Calculations with optB88-vdW, performed in CP2K, yield the Young's modulus, mean nearest-neighbour distance and bulk modulus of the 7 crystals of four elements listed below.

| crystal | Young's modulus (GPa) | mean nearest-neighbour distance (Å) | bulk modulus (GPa) |
|---|---|---|---|
| BiSbTe2Se (R3m) | 45.53 | 3.08 | 30 |
| NbWMo2S8 (P-6m2) | 89.25 | 2.44 | 61 |
| GeSn2Te2Se (P-3m1) | 72.49 | 3.08 | 43 |
| ZnGeSbP (I2_12_12_1) | 78.34 | 2.49 | 54 |
| HfSn3SeS7 (Pm) | 49.30 | 2.59 | 34 |
| Ag2AsPN4 (I-4) | 150.61 | 1.87 | 144 |
| SnBiSbTe4 (R3m) | 48.61 | 3.15 | 31 |

The mean nearest-neighbour distance ranges from 1.87 Å for Ag2AsPN4 to 3.15 Å for SnBiSbTe4. Crystals with a higher bulk modulus tend to have a smaller mean nearest-neighbour distance. Of GeSn2Te2Se and HfSn3SeS7, it is GeSn2Te2Se that has the higher bulk modulus (43 GPa, against 34 GPa for HfSn3SeS7). Its mean nearest-neighbour distance, however, is larger: 3.08 Å against 2.59 Å.